Each row of the table is one of 10 crystals that contain nickel, and the columns give its Poisson's ratio, longitudinal speed of sound and formation energy. The numbers were calculated in MACE with MACE-MPA-0.

| crystal | structure | Poisson's ratio | longitudinal speed of sound (km/s) | formation energy (eV/atom) |
|---|---|---|---|---|
| NiRu | P4/mmm | 0.307 | 6.15 | 0.176 |
| NiW3 | Cu3Au type | 0.380 | 4.72 | 0.144 |
| Ni3Pd | Imm2 | 0.322 | 5.51 | 0.070 |
| NiRu2 | I4/mmm | 0.278 | 6.22 | 0.135 |
| Ta2Co11NiMo2 | Amm2 | 0.301 | 5.81 | -0.134 |
| Ti5NiPb2B | Amm2 | 0.322 | 4.66 | -0.200 |
| NiIrSn4 | P4/mmm | 0.359 | 3.65 | -0.232 |
| NiPd3 | C2/c | 0.341 | 4.65 | 0.033 |
| Fe3NiCuPt | Pm | 0.334 | 4.88 | 0.000 |
| Fe4Ni3 | C2/m | 0.376 | 5.57 | 0.016 |

The longitudinal speed of sound ranges from 3.65 km/s for NiIrSn4 to 6.22 km/s for NiRu2. As a rule, the longitudinal speed of sound is lower where the Poisson's ratio is higher. This is a tendency, not a strict law.

Compare Fe4Ni3 with Ti5NiPb2B. Although Fe4Ni3 has the higher Poisson's ratio (0.376, against 0.322), its longitudinal speed of sound of 5.57 km/s is higher than the 4.66 km/s of Ti5NiPb2B. Compare NiW3 with NiIrSn4 as well: NiW3 has the higher Poisson's ratio of the two, 0.380 against 0.359, and still its longitudinal speed of sound, 4.72 km/s, is higher than the 3.65 km/s found for NiIrSn4.

Whether all of these crystals can be made is not something these calculations show. A few of them exist only on paper.